## Calculated density of states near the Fermi level, maximum atomic spin moment and degree of spin polarisation near the Fermi level for crystals of space group P6_3/mmc

We calculated the density of states near the Fermi level, maximum atomic spin moment and degree of spin polarisation near the Fermi level of 12 crystals of space group P6_3/mmc with PBEsol, using FLEUR MaX-R8.1, and collect the values below. The mean atomic mass is not a result of the calculations. It follows directly from the formula.

| crystal | DOS within 0.2 eV of the Fermi level (states/eV per atom) | max. spin moment of an atom (μB) | mean atomic mass (u) | degree of spin polarisation (%) |
|---|---|---|---|---|
| EuAuSb | 0.8 | 6.745 | 156.9 | 94 |
| LiSmO2 | 1.4 | 5.087 | 47.3 | 100 |
| NaSmO2 | 1.4 | 5.085 | 51.3 | 100 |
| KSmO2 | 1.5 | 5.062 | 55.4 | 96 |
| DyMg2 | 4.0 | 4.698 | 70.4 | 81 |
| CsCrCl3 | 0.5 | 3.523 | 58.3 | 100 |
| MnGaFe | 1.3 | 2.385 | 60.2 | 33 |
| MnIr3 | 1.0 | 1.916 | 157.9 | 45 |
| CoNi3 | 1.5 | 1.762 | 58.8 | 79 |
| Co | 0.9 | 1.659 | 58.9 | 64 |
| Mn3Sn | 1.0 | 1.605 | 70.9 | 23 |
| Mn3Ge | 1.3 | 1.423 | 59.4 | 53 |

The maximum atomic spin moment and the degree of spin polarisation near the Fermi level tend to move together. Where the maximum atomic spin moment is larger, the degree of spin polarisation near the Fermi level is mostly higher too. Compare EuAuSb and CsCrCl3: the maximum atomic spin moment is 6.745 μB for EuAuSb and 3.523 μB for CsCrCl3, while the degree of spin polarisation near the Fermi level is 94 % and 100 %. Against the tendency, the degree of spin polarisation near the Fermi level of EuAuSb is lower. Likewise, MnGaFe has a larger maximum atomic spin moment than Co (2.385 μB against 1.659 μB), and still its degree of spin polarisation near the Fermi level is lower: 33 % for MnGaFe, 64 % for Co.